Band gaps of crystals that contain copper

Listed here are 9 crystals that contain copper together with their band gaps. The values were computed with WC in ABINIT. Structural relaxation had been carried out earlier with PBEsol, not with the method of these calculations. The column for mean atomic mass is obtained from the formula of each crystal and not from the calculations.

```json
[
  {"crystal": "CuAgB2H8", "structure": "P3m1", "band gap (eV)": 2.555, "mean atomic mass (u)": 16.76},
  {"crystal": "TaCu3Te2Se2", "structure": "Cmm2", "band gap (eV)": 1.106, "mean atomic mass (u)": 98.09},
  {"crystal": "InCuW2O8", "structure": "P2", "band gap (eV)": 0.631, "mean atomic mass (u)": 56.17},
  {"crystal": "Cu2O", "structure": "Pn-3m", "band gap (eV)": 0.522, "mean atomic mass (u)": 47.70},
  {"crystal": "GaInCu2O4", "structure": "P-3m1", "band gap (eV)": 0.444, "mean atomic mass (u)": 46.95},
  {"crystal": "Ga5CuSe8", "structure": "P-42m", "band gap (eV)": 0.404, "mean atomic mass (u)": 74.57},
  {"crystal": "CuBi2O4", "structure": "I4/mmm", "band gap (eV)": 0.000, "mean atomic mass (u)": 77.93},
  {"crystal": "CuO", "structure": "P4_2/mmc", "band gap (eV)": 0.000, "mean atomic mass (u)": 39.77},
  {"crystal": "La2CuO4", "structure": "I4/mmm", "band gap (eV)": 0.000, "mean atomic mass (u)": 57.91}
]
```

For the 6 entries that contain oxygen, the mean band gap comes to 0.266 eV. The rest of the table averages 1.355 eV. The values of the mean atomic mass and of the band gap appear unrelated in this table.